Calculated values of volume per atom and density for 11 crystals of three elements follow. Method: PBE. Program: VASP. Mean atomic mass is derived from composition and is not a calculated result.

| crystal | mean atomic mass (u) | volume per atom (Å³) | density (g/cm³) |
|---|---|---|---|
| ScTiTe3 (P4/mmm) | 95.12 | 29.43 | 5.368 |
| In4Sb3As (P-4m2) | 112.44 | 34.94 | 5.344 |
| Ga3Sb2As (P6_3mc) | 87.94 | 27.94 | 5.226 |
| Sr2NbO2 (I4/mmm) | 60.03 | 19.40 | 5.138 |
| Nd3BeCl (Pm-3m) | 95.44 | 31.98 | 4.955 |
| Ga3AlAs4 (P-43m) | 66.98 | 23.74 | 4.685 |
| MgGe2N2 (P6/mmm) | 39.52 | 14.35 | 4.573 |
| SiGeB (P6/mmm) | 37.17 | 13.52 | 4.566 |
| Hf2TiTe5 (F-43m) | 130.36 | 54.11 | 4.000 |
| V2SiS3 (P4mm) | 37.69 | 16.26 | 3.849 |
| Mg3Si2N (P4/mmm) | 23.85 | 14.57 | 2.718 |

Of these crystals, Hf2TiTe5 has the largest volume per atom, at 54.11 Å³, and SiGeB the smallest volume per atom, at 13.52 Å³. Where the volume per atom is larger, the mean atomic mass is mostly higher as well. V2SiS3 is an exception: its volume per atom is larger than that of MgGe2N2 (16.26 Å³ against 14.35 Å³), yet its mean atomic mass is lower (37.69 u against 39.52 u). The volume per atom averages 14.78 Å³ among the 3 crystals that contain silicon and 29.49 Å³ among the others.